We calculated the formation energy and volume per atom of 13 crystals of three elements. The method was PBE. The calculations ran in VASP. Note the difference between the columns. The mean atomic mass follows from the formula, not from the calculations.

```
crystal,structure,formation energy (eV/atom),mean atomic mass (u),volume per atom (Å³)
ZrSn3O8,P-4m2,-2.043,48,14.4
YSc4N5,R-3m,-1.845,34,12.2
MgCd2O3,P3m1,-1.516,50,15.4
CdAs2O6,P-31m,-1.243,40,11.7
ScGaFe,Amm2,-0.429,57,15.7
Pt2SiGe,P2_1,-0.415,123,16.9
Hf3NbFe8,P3m1,-0.278,90,13.9
ErNi4As12,Im-3,-0.259,77,18.0
Rb3NaH4,Pm-3m,-0.104,35,24.8
Nb2Co9Mo,P6_3mc,-0.049,68,12.3
Mg16Al12Ni,R3m,-0.031,27,19.5
CaIn10Hg,P6/mmm,0.011,116,30.2
NbTlSi2,P6_3mc,0.262,88,20.4
```

Crystals with a larger volume per atom mostly have a higher formation energy as well. The tendency does not hold for ScGaFe and Nb2Co9Mo. The volume per atom of ScGaFe is 15.7 Å³, that of Nb2Co9Mo is 12.3 Å³. The formation energy of ScGaFe is −0.429 eV/atom, that of Nb2Co9Mo is −0.049 eV/atom, so it is lower for ScGaFe.

ZrSn3O8 and CdAs2O6 also depart from the tendency: ZrSn3O8 has the larger volume per atom (14.4 Å³ against 11.7 Å³), yet its formation energy is lower (−2.043 eV/atom against −1.243 eV/atom). Averaged over the 3 crystals that contain oxygen, the formation energy is −1.601 eV/atom. Averaged over the others, it is −0.314 eV/atom. MgCd2O3 (15.4 Å³) and ScGaFe (15.7 Å³) are close in volume per atom. In formation energy they are far apart, at −1.516 eV/atom and −0.429 eV/atom.